Elastic constant C13, shear modulus and lattice parameter a of crystals of space group R3 that contain oxygen

This table holds calculated elastic constant C13, shear modulus and lattice parameter a for 11 crystals of space group R3 that contain oxygen. The method is SevenNet-l3i5, the program SevenNet.

```
crystal     C13 (GPa)  shear modulus (GPa)  a (Å)
La2LuScO6        53.5                 51.5  5.792
LiHfTiBiO6       54.8                 45.1  5.532
TiIn3O6          92.2                 47.2  5.510
MgCdSn2O6        75.3                 54.9  5.456
LiTa2AgO6        69.7                 55.3  5.426
LuAlIn2O6        98.0                 70.4  5.410
Fe2RuSbO6       165.2                 54.3  5.344
ZrZn2GeO6       116.6                 75.6  5.228
YAl2GaO6         91.3                 79.6  5.105
ScAlGa2O6       111.5                 84.6  5.078
ScAl3O6         112.3                111.5  4.952
```

Of all entries, Fe2RuSbO6 has the highest elastic constant C13 (165.2 GPa) and La2LuScO6 the lowest (53.5 GPa). The elastic constant C13 mostly falls as the lattice parameter a rises: a larger lattice parameter a tends to mean a lower elastic constant C13. Exceptions exist. For Fe2RuSbO6, the lattice parameter a is 5.344 Å and the elastic constant C13 165.2 GPa, for ScAlGa2O6 they are 5.078 Å and 111.5 GPa, so the lattice parameter a of Fe2RuSbO6 is larger while its elastic constant C13 is higher. Whether each of these crystals can actually be made is not shown by such calculations, and some are known only on paper.